The table below lists the lattice parameter a and density of states near the Fermi level of 10 crystals with the rutile structure. All values were calculated with HSE06 in the unnamed plane-wave code.

<table>
<tr><th>crystal</th><th>a (Å)</th><th>DOS within 0.2 eV of the Fermi level (states/eV per atom)</th></tr>
<tr><td>TiSe2</td><td>6.17</td><td>0.05</td></tr>
<tr><td>RuO2</td><td>4.45</td><td>0.18</td></tr>
<tr><td>RuS2</td><td>5.28</td><td>0.27</td></tr>
<tr><td>CoGe2</td><td>5.64</td><td>0.28</td></tr>
<tr><td>RuSe2</td><td>5.57</td><td>0.35</td></tr>
<tr><td>Ti2N</td><td>4.91</td><td>0.35</td></tr>
<tr><td>IrO2</td><td>4.47</td><td>0.37</td></tr>
<tr><td>VS2</td><td>5.69</td><td>0.49</td></tr>
<tr><td>IrS2</td><td>5.31</td><td>0.71</td></tr>
<tr><td>IrSe2</td><td>5.61</td><td>0.87</td></tr>
</table>

Looking at the lattice parameter a column, the largest value is 6.17 Å for TiSe2 and the smallest is 4.45 Å for RuO2. For this set of crystals, the lattice parameter a does not follow the density of states near the Fermi level in any obvious way. The series IrO2 4.47 Å, IrS2 5.31 Å, IrSe2 5.61 Å replaces one element by the next one down its group each time. The lattice parameter a goes up at each step.